## Computed band gaps for crystals of space group Fmmm that contain magnesium

Using PBEsol in VASP, we calculated the band gaps of 6 crystals of space group Fmmm that contain magnesium, and the results are collected in the table below. The mean atomic mass needs no calculation of this kind, as it follows from the formula alone.

| crystal | band gap (eV) | mean atomic mass (u) |
|---|---|---|
| Mg2SeS | 2.0 | 39.91 |
| Ca5Mg3C16 | 1.7 | 19.40 |
| Ca3Mg5C16 | 1.7 | 18.08 |
| Ca7MgC16 | 1.6 | 20.71 |
| LaMg4 | 0.0 | 47.23 |
| MgAl3B8 | 0.0 | 15.98 |

Plotting the band gap against the mean atomic mass for these crystals would give a scatter with no clear trend.